Table of formation energies for crystals that contain antimony

The table below lists the formation energies of 10 crystals that contain antimony, calculated with PBEsol in VASP. The column for the mean atomic mass is taken from the formula rather than from the calculations.

```
crystal             formation energy (eV/atom)  mean atomic mass (u)
In3SbP2 (C222)                           -0.12                    88
RuSbAs (Pmn2_1)                          -0.32                    99
Al3SbAs4 (P-43m)                         -0.14                    63
Ca3SbPO8 (R3m)                           -2.51                    31
SrSbH (R3m)                              -0.56                    70
GaIn5Sb6 (P-4m2)                         -0.07                   115
Au3Sb (P-6m2)                             0.14                   178
Mn2NiAuSb2 (R3m)                         -0.03                   102
InNi6SnBiSb (Pmm2)                       -0.10                    92
ReSb4 (P-1)                               0.20                   135
```

Crystals with a higher formation energy mostly have a higher mean atomic mass as well. It does not hold for In3SbP2 and RuSbAs. Here the crystal with the higher formation energy, In3SbP2 (-0.12 eV/atom against -0.32 eV/atom), is also the one whose mean atomic mass is lower (88 u against 99 u). Looking at the formation energy, Ca3SbPO8 is at the low end of the table with -2.51 eV/atom and ReSb4 at the high end with 0.20 eV/atom.